Crystals of three elements: density and volume per atom

Ran 7 crystals of three elements in MACE with MACE-MPA-0. The table lists the resulting density and volume per atom. Mean atomic mass was taken from the chemical formula. No calculation involved.

```
crystal,structure,mean atomic mass (u),density (g/cm³),volume per atom (Å³)
ZrHfC2,R-3m,73,9.45,12.9
NaAuO2,Cmcm,63,6.57,15.9
Ga6Sb5As,Cm,92,5.30,28.8
Ga7BAs8,Pm,69,5.08,22.5
CaGeO3,Pnma,32,4.95,10.8
BaLiH3,cubic perovskite,29,3.84,12.7
Ca2Ti2O5,P4/mmm,28,3.77,12.5
```

Sorting by volume per atom roughly sorts by mean atomic mass too. A larger volume per atom mostly goes with a higher mean atomic mass. Compare NaAuO2 and ZrHfC2. NaAuO2 has the larger volume per atom, 15.9 Å³ against 12.9 Å³. But its mean atomic mass is lower, 63 u against 73 u. Volume per atom is almost equal for ZrHfC2 and BaLiH3, at 12.9 Å³ and 12.7 Å³. But mean atomic mass is 73 u for ZrHfC2 and 29 u for BaLiH3. Volume per atom runs from 10.8 Å³ for CaGeO3 up to 28.8 Å³ for Ga6Sb5As.